Point defects in crystals that contain aluminium: maximum gap near the Fermi level and substitution energy

The following table contains calculated values: the maximum gap near the Fermi level and substitution energy of 8 point defects in crystals that contain aluminium, obtained with PBEsol in CP2K 2026.2.

| crystal | crystal structure | defect | max. gap near the Fermi level (eV) | substitution energy (eV) |
|---|---|---|---|---|
| LaAlO3 | R-3c | Na-doped, cell of 40 atoms | 3.9 | 7.87 |
| Sc2Al3GaN6 | Amm2 | C-doped, cell of 24 atoms | 1.0 | 4.16 |
| AlGaIn2O6 | R3 | Sn-doped, cell of 40 atoms | 1.7 | 2.12 |
| ScAlN2 | C2/m | Si-doped, +1% biaxial strain in the (001) plane, cell of 32 atoms | 0.7 | 1.82 |
| Al7Sb3As2P2 | R3m | Si-doped, cell of 42 atoms | 0.5 | 1.69 |
| Al2SbAs | P3m1 | Sn-doped, cell of 36 atoms | 0.3 | 1.58 |
| InAlSb2 | P-4m2 | Si-doped, −2.25% biaxial strain in the (001) plane, cell of 32 atoms | 0.3 | 1.06 |
| AlInAs2 | P-4m2 | Cd-doped, cell of 32 atoms | 0.6 | 0.80 |

A tendency can be seen in the table: a higher substitution energy mostly comes with a larger maximum gap near the Fermi level. Sn-doped Al2SbAs and Cd-doped AlInAs2 form an exception: with substitution energy values of 1.58 eV and 0.80 eV, the maximum gap near the Fermi level of Sn-doped Al2SbAs (0.3 eV) is smaller than that of Cd-doped AlInAs2 (0.6 eV).

All defects considered are neutral. Their energies are given for atoms exchanged with the pure elements.